# Crystals of space group C2/m with their calculated lattice parameter b and band gap

The lattice parameter b and band gap of 6 crystals of space group C2/m are collected here. Each value is the result of a calculation with SG4 in VASP 6.6.1.

```
crystal   b (Å)  band gap (eV)
ThTi2O6   3.813            3.0
ThZr2O6   3.932            4.4
Ba2Cu2O3  4.032            1.8
BiSbTe3   4.298            0.0
Al6Pt5Ru  5.837            0.0
Al6PtRu5  5.957            0.0
```

Of the crystals listed, 3 contain oxygen. Their mean band gap is 3.1 eV, while the remaining crystals average 0.0 eV. Where the band gap is larger, the lattice parameter b is mostly smaller. Compare ThZr2O6 with ThTi2O6. With 4.4 eV against 3.0 eV, ThZr2O6 has the larger band gap. Its lattice parameter b, however, is larger, at 3.932 Å against 3.813 Å.